### Calculated gap between filled and empty levels, change in volume per atom and distance to the site's neighbours for point defects in crystals that contain oxygen

What follows is a table of gap between filled and empty levels, change in volume per atom and distance to the site's neighbours for 9 point defects in crystals that contain oxygen, computed with rVV10 in the unnamed code.

```
crystal  crystal structure                      defect  gap between filled and empty levels (eV)  change in volume (%)  mean distance to neighbours (Å)
CoH2O2                C2/m  Fe-doped, cell of 50 atoms                                     0.146                 0.252                           2.1332
PbO                   Pbcm  Ag-doped, cell of 32 atoms                                     0.170                -0.934                           2.2630
LiAlO2            P4_12_12  Zn-doped, cell of 32 atoms                                     0.000                 3.393                           2.1375
WMo3O12                 Pm                     4.17% N                                     0.284                 0.490                           1.8215
MoO3                P2_1/m                    12.5% Bi                                     0.160                 1.353                           2.0843
SnPb3O4               I4mm  Sb-doped, cell of 32 atoms                                     0.000                -1.682                           2.1183
SrBi2O4               C2/m                     6.25% S                                     2.274                 7.657                           2.5060
CrO3                  Ama2  Cl-doped, cell of 32 atoms                                     0.075                 3.872                           2.2690
PbSeO3              P2_1/m  Au-doped, cell of 30 atoms                                     0.264                 0.305                           2.8322
```

Knowing the gap between filled and empty levels of a crystal here tells you little about its change in volume per atom.